Crystals of two elements compared by transverse speed of sound, mean nearest-neighbour distance and Poisson's ratio

I calculated the transverse speed of sound, mean nearest-neighbour distance and Poisson's ratio for 11 crystals of two elements with SevenNet-0, using SevenNet 0.13.0, and put the results in the table below.

\begin{tabular}{lrrrr}
\hline
crystal & structure & transverse speed of sound (km/s) & mean nearest-neighbour distance (Å) & Poisson's ratio \\
\hline
GeC7 & P-43m & 6.59 & 1.61 & 0.171 \\
Si9C & I-4 & 4.02 & 2.15 & 0.313 \\
NbC & WC type & 3.90 & 2.29 & 0.302 \\
NiPd & WC type & 2.17 & 2.62 & 0.366 \\
LiCl & zinc blende & 2.14 & 2.39 & 0.344 \\
CuIr & WC type & 2.09 & 2.65 & 0.380 \\
Cu3Ir & R-3m & 1.90 & 2.60 & 0.380 \\
NiAs2 & Pa-3 & 1.81 & 2.40 & 0.403 \\
LaAl2 & cubic Laves & 1.77 & 3.04 & 0.395 \\
RbCl & rock salt & 1.65 & 3.36 & 0.258 \\
AuBi2 & fluorite & 0.91 & 3.06 & 0.431 \\
\hline
\end{tabular}

Of all the crystals listed, RbCl has the largest mean nearest-neighbour distance and GeC7 the smallest mean nearest-neighbour distance: 3.36 Å and 1.61 Å, respectively. Going up in transverse speed of sound, the mean nearest-neighbour distance mostly goes down: a higher transverse speed of sound tends to come with a smaller mean nearest-neighbour distance. NiPd doesn't fit that tendency. Its transverse speed of sound is higher than that of NiAs2 (2.17 km/s against 1.81 km/s), yet its mean nearest-neighbour distance is larger (2.62 Å against 2.40 Å).